**Values of band gap, volume per atom, density and formation energy for crystals of space group Cm that contain oxygen**

This table lists the band gap, volume per atom, density and formation energy of 16 crystals of space group Cm that contain oxygen, calculated with PBEsol in GPAW.

```
crystal,band gap (eV),volume per atom (Å³),density (g/cm³),formation energy (eV/atom)
TiSiN2O,2.08,13.079,3.046,-1.7368
Sc2FeSbO6,0.60,15.996,3.773,-2.2572
Y2SiGeO7,4.43,13.515,4.362,-2.9633
Sc2FeBiO6,1.10,16.947,4.416,-2.2450
TiSiAs2O,0.00,17.141,4.685,-0.9322
Mg2Zn3CdO6,1.06,12.450,5.037,-1.7642
Sc2HfGeO7,4.37,13.465,5.079,-3.0124
Y2HfTiO7,4.25,15.270,5.103,-3.4506
WMo2TeO12,0.78,13.728,5.257,-1.7376
TiSiSb2O,0.00,20.844,5.345,-0.7190
ZnGeO3,0.00,10.933,5.650,-1.4835
LuY2ScO6,3.91,13.820,5.933,-3.5263
LaTi2SbO6,0.00,12.314,6.100,-2.6629
LaScTa2O8,3.33,13.301,7.009,-3.1791
ScTa2InO8,2.87,12.766,7.042,-2.6789
LaTi2BiO6,0.00,12.125,7.390,-2.6879
```

Crystals with a higher formation energy tend to have a smaller band gap. Compare TiSiN2O with LaTi2BiO6. Although the formation energy of TiSiN2O is higher (−1.7368 eV/atom against −2.6879 eV/atom), its band gap is larger, at 2.08 eV against 0.00 eV. WMo2TeO12 breaks the pattern too when set against LaTi2SbO6. Its formation energy is higher (−1.7376 eV/atom compared with −2.6629 eV/atom), but the band gap of WMo2TeO12 (0.78 eV) is larger than that of LaTi2SbO6 (0.00 eV). LaTi2SbO6 and ScTa2InO8 nearly match in formation energy (−2.6629 eV/atom and −2.6789 eV/atom), while their values of band gap, 0.00 eV and 2.87 eV, are clearly apart.